This entry collects maximum atomic spin moment, density of states near the Fermi level and degree of spin polarisation near the Fermi level for 7 crystals that contain selenium. The values come from LDA calculations carried out in CP2K. Before these calculations, the structures had been relaxed using PBE. The mean atomic mass column is derived from the formula, not from the calculations.

| crystal | structure | mean atomic mass (u) | max. spin moment of an atom (μB) | DOS within 0.2 eV of the Fermi level (states/eV per atom) | degree of spin polarisation (%) |
|---|---|---|---|---|---|
| CrSe | wurtzite | 65.5 | 4.123 | 0.72 | 100.0 |
| CrSe | zinc blende | 65.5 | 4.128 | 0.70 | 100.0 |
| CrSe | NiAs type | 65.5 | 3.981 | 0.53 | 41.7 |
| Cr3Se4 | C2/m | 67.4 | 3.724 | 0.33 | 85.4 |
| V2SeI2O | P4mm | 75.1 | 1.558 | 0.99 | 18.3 |
| Co2SeI2O | P4mm | 77.8 | 1.033 | 0.94 | 49.0 |
| Fe2TeSe | P-6m2 | 79.6 | 2.492 | 1.06 | 53.3 |

Splitting the table, the 4 crystals that contain chromium give a mean degree of spin polarisation near the Fermi level of 81.8 %, while the others give 40.2 %. There is a broad tendency for the degree of spin polarisation near the Fermi level and the maximum atomic spin moment to rise together, with some exceptions. Fe2TeSe does not follow this pattern: its degree of spin polarisation near the Fermi level is higher than that of CrSe (NiAs type) (53.3 % against 41.7 %), yet its maximum atomic spin moment is smaller (2.492 μB against 3.981 μB).